For each of 7 silicon-doped crystals that contain nitrogen, the workflow calculated the change in volume per atom, substitution energy and distance to the site's neighbours with LDA, using VASP. The results are collected in the following table.

| crystal | crystal structure | defect | change in volume (%) | substitution energy (eV) | mean distance to neighbours (Å) |
|---|---|---|---|---|---|
| Hf3CN2 | P-3m1 | Si-doped, cell of 24 atoms | 4.1 | 4.272 | 2.410 |
| Ga3AsPN | P3m1 | Si-doped, cell of 24 atoms | 0.2 | 1.573 | 2.312 |
| AlInSbN | R3m | Si-doped, cell of 28 atoms | 3.6 | 0.666 | 2.362 |
| V3Bi3N8 | Pm | Si-doped, cell of 28 atoms | −0.4 | −1.920 | 1.687 |
| Al2PN | P3m1 | Si-doped, cell of 36 atoms | 3.5 | 3.773 | 2.387 |
| YSc2AlN4 | P2/m | Si-doped, cell of 32 atoms | −0.8 | 1.902 | 2.079 |
| InAlN2 | P3m1 | Si-doped, cell of 36 atoms | −0.1 | 1.546 | 1.813 |

Across the table, crystals with a higher substitution energy mostly have a larger distance to the site's neighbours as well, although the link is not strict. Not every pair fits the tendency. The substitution energy of Si-doped YSc2AlN4 (1.902 eV) is higher than that of Si-doped AlInSbN (0.666 eV), but the distance to the site's neighbours of Si-doped YSc2AlN4, 2.079 Å, is smaller than the 2.362 Å found for Si-doped AlInSbN.

All defects are treated as neutral, with energies given for atoms exchanged with the pure elements.